A computational survey of band gaps in crystals of space group C2/m that contain sulfur

We report the band gaps of 8 crystals of space group C2/m that contain sulfur, calculated at the vdW-DF-C09 level with SIESTA 5.4.2. The crystal structures had previously been relaxed with PBE+D3(BJ). The mean atomic mass requires no calculation, as it is fixed by the chemical formula.

| crystal | band gap (eV) | mean atomic mass (u) |
|---|---|---|
| NbWSeS3 | 0.0 | 75.3 |
| ZrHf3S8 | 0.7 | 73.6 |
| WMoS4 | 0.8 | 68.0 |
| Pt3Se4S2 | 0.0 | 107.2 |
| Ta2PdSe4S2 | 0.0 | 94.3 |
| WSeS | 0.9 | 98.3 |
| ScNbSe2S2 | 0.0 | 60.0 |
| Zr2Hf3S10 | 0.6 | 69.2 |

The data provide no clear evidence of a correlation between the band gap and the mean atomic mass. A mean band gap of 0.2 eV is obtained for the 5 crystals that contain selenium, as opposed to 0.7 eV for the rest of the set.